Crystals with the zinc-blende structure: band gap and lattice parameter a

The table lists band gap and lattice parameter a for 7 crystals with the zinc-blende structure, calculated with rVV10 in Quantum ESPRESSO. Mean atomic masses are fixed by the formulas and need no calculation.

```
crystal,band gap (eV),a (Å),mean atomic mass (u)
SiGe,0.65,5.609,50
BP,1.40,4.573,21
SiC,1.58,4.402,20
InN,0.00,5.080,64
InP,0.29,5.965,73
GeTe,0.00,6.775,100
AlAs,1.51,5.762,51
```

The lattice parameter a is largest for GeTe, at 6.775 Å, and smallest for SiC, at 4.402 Å. As mean atomic mass rises, lattice parameter a mostly rises too. Compare InN with SiGe. With 64 u, InN has the higher mean atomic mass (against 50 u), yet its lattice parameter a of 5.080 Å is smaller than the 5.609 Å of SiGe.